Computed formation energy and mean nearest-neighbour distance for crystals of space group P4mm

Below are 15 crystals of space group P4mm with their formation energy and mean nearest-neighbour distance, each calculated with LDA using SIESTA 5.4.2.

| crystal | formation energy (eV/atom) | mean nearest-neighbour distance (Å) |
|---|---|---|
| Na2Au2TeSe | −0.4345 | 2.891 |
| Al2BiSb | 0.0622 | 2.788 |
| Nb2CuAg | 0.2309 | 2.701 |
| Zn3Ag3Au2 | −0.1364 | 2.687 |
| Cu3Ag3Au2 | 0.0026 | 2.620 |
| WSiGe | −0.1936 | 2.607 |
| MgV3Cu3Pd | 0.0866 | 2.538 |
| Al3NiCuIr | −0.6712 | 2.500 |
| BaPd2SeC | −0.2462 | 2.451 |
| Sr2SnPbO6 | −2.3224 | 2.167 |
| SrZrO3 | −3.7649 | 2.158 |
| Li2Be2CS | −0.5143 | 2.053 |
| MgSnO3 | −2.0325 | 2.010 |
| MgGeO3 | −2.1843 | 1.857 |
| WMoO6 | −2.4011 | 1.818 |

Crystals with a larger mean nearest-neighbour distance mostly have a higher formation energy as well, though the trend is not strict. The trend does not hold for Na2Au2TeSe and MgV3Cu3Pd. With 2.891 Å against 2.538 Å, Na2Au2TeSe has the larger mean nearest-neighbour distance, and still its formation energy, at −0.4345 eV/atom, is lower than that of MgV3Cu3Pd, at 0.0866 eV/atom.